Table of maximum gap near the Fermi level, distance to the site's neighbours and change in volume per atom for point defects in crystals that contain tungsten

The maximum gap near the Fermi level, distance to the site's neighbours and change in volume per atom were calculated for 9 point defects in crystals that contain tungsten. The method is PBEsol. The program is VASP.

```
crystal,crystal structure,defect,max. gap near the Fermi level (eV),mean distance to neighbours (Å),change in volume (%)
K2WO4,C2/m,"V-doped, cell of 28 atoms",4.0,1.7157,-1.2
SrWO4,I4_1/a,"Mo-doped, cell of 24 atoms",3.9,1.7782,-0.1
Li2ZrWO6,R3,"Ta-doped, cell of 40 atoms",3.1,1.9853,0.7
MgZnW2O8,P2,"Mo-doped, cell of 24 atoms",2.8,1.9429,-0.3
Na2WSnO6,R-3,"Mo-doped, cell of 40 atoms",2.5,1.9092,-0.1
WPbO4,P2_13,"Te-doped, cell of 24 atoms",2.5,1.8402,0.6
TiWO5,Pmc2_1,"Ta-doped, cell of 28 atoms",2.3,1.9329,2.0
WO3,Cmcm,25% Nb,1.4,1.9678,1.7
WMoO6,P4/n,4.17% N,0.3,1.7486,0.7
```

The change in volume per atom and the maximum gap near the Fermi level tend to move in opposite directions. A larger change in volume per atom mostly goes with a smaller maximum gap near the Fermi level. Compare Ta-doped Li2ZrWO6 and Mo-doped Na2WSnO6. Ta-doped Li2ZrWO6 has a larger change in volume per atom, 0.7 % against −0.1 %. Yet its maximum gap near the Fermi level is larger, 3.1 eV against 2.5 eV. The largest value of the maximum gap near the Fermi level is 4.0 eV, for V-doped K2WO4. The smallest is 0.3 eV, for WMoO6 with 4.17% N.